The numbers below are calculated, not measured. They give net spin moment per atom and density of states near the Fermi level for 8 crystals of space group P2_1, from PBEsol runs in VASP. The structures were relaxed first, with PBE. These calculations used them as they were.

```
crystal   net moment per atom (μB)  DOS within 0.2 eV of the Fermi level (states/eV per atom)
Mn2SiGe                       0.50                                                      0.744
MnCrSi2                       0.49                                                      0.857
MnCrAlSb                      0.76                                                      0.766
Mn2AlP                        0.50                                                      0.614
CrAlCuSb                      0.42                                                      0.564
Mn2AlAs                       0.97                                                      0.609
Mn2AlSb                       1.04                                                      0.518
GaFe2Sb                       0.61                                                      0.949
```

I looked for a relation between net spin moment per atom and density of states near the Fermi level. In this table there isn't a clear one.